The table lists the density and lattice parameter a of 6 crystals with the Heusler structure, calculated with r2SCAN in the unnamed code. The mean atomic mass listed in the table follows from the formula of each crystal rather than from the computed results.

\begin{tabular}{lrrr}
\hline
crystal & density (g/cm³) & a (Å) & mean atomic mass (u) \\
\hline
NaSrHg2 & 7.495 & 7.6832 & 128 \\
TiCo2Hg & 11.253 & 6.0020 & 92 \\
LiIn2Rh & 8.348 & 6.4642 & 85 \\
ScRuGe2 & 7.655 & 6.3227 & 73 \\
MnNi2P & 7.463 & 5.6560 & 51 \\
VAlNi2 & 6.830 & 5.7483 & 49 \\
\hline
\end{tabular}

In general, a higher mean atomic mass goes with a larger lattice parameter a in this table, although the relation does not hold for every pair. Against this tendency, the lattice parameter a of TiCo2Hg (6.0020 Å) is smaller than that of LiIn2Rh (6.4642 Å), even though the mean atomic mass of TiCo2Hg (92 u) is higher than that of LiIn2Rh (85 u). The largest lattice parameter a in the table is found for NaSrHg2 (7.6832 Å), the smallest for MnNi2P (5.6560 Å).